**Computed density of states near the Fermi level and volume per atom for a set of crystals that contain zirconium**

Calculations with PBE in CP2K gave the density of states near the Fermi level and volume per atom of 13 crystals that contain zirconium, which the table reports. The calculations do not determine the mean atomic mass, which the formula gives.

| crystal | structure | DOS within 0.2 eV of the Fermi level (states/eV per atom) | volume per atom (Å³) | mean atomic mass (u) |
|---|---|---|---|---|
| Zr2HfIn | Heusler | 1.45 | 22.237 | 119 |
| ZrTa2 | I4/mmm | 1.27 | 19.813 | 151 |
| Sc2Zr3Al3 | Amm2 | 0.87 | 20.752 | 56 |
| ZrMoS2 | Pmm2 | 0.59 | 16.299 | 63 |
| Zr2N | rutile | 0.52 | 16.405 | 65 |
| Zr4HgGeC2 | P-6m2 | 0.48 | 17.566 | 83 |
| ZrHfSiGe | Pmm2 | 0.40 | 18.712 | 93 |
| Zr2WGe6 | C222 | 0.29 | 17.415 | 89 |
| ZrTiN2 | P-6m2 | 0.28 | 10.954 | 42 |
| Zr2HfCN2 | P-3m1 | 0.28 | 12.395 | 67 |
| ZrHfMoSi6 | P2 | 0.25 | 15.393 | 59 |
| ZrTiSi4 | Amm2 | 0.23 | 15.605 | 42 |
| ZrC | rock salt | 0.15 | 13.171 | 52 |

In the table, the volume per atom of Zr2HfIn (22.237 Å³) is the largest, and that of ZrTiN2 (10.954 Å³) the smallest. Ordering the crystals by volume per atom shows that the density of states near the Fermi level is generally higher where the volume per atom is larger.

Compared with ZrMoS2, ZrHfSiGe has a larger volume per atom (18.712 Å³ against 16.299 Å³) but a density of states near the Fermi level that is lower (0.40 states/eV per atom against 0.59 states/eV per atom). This pair runs against the tendency. The mean volume per atom is 13.251 Å³ among the 3 crystals that contain nitrogen and 17.696 Å³ among the others.

With PBE, calculated volumes are usually a little too large, which makes the densities a little too low.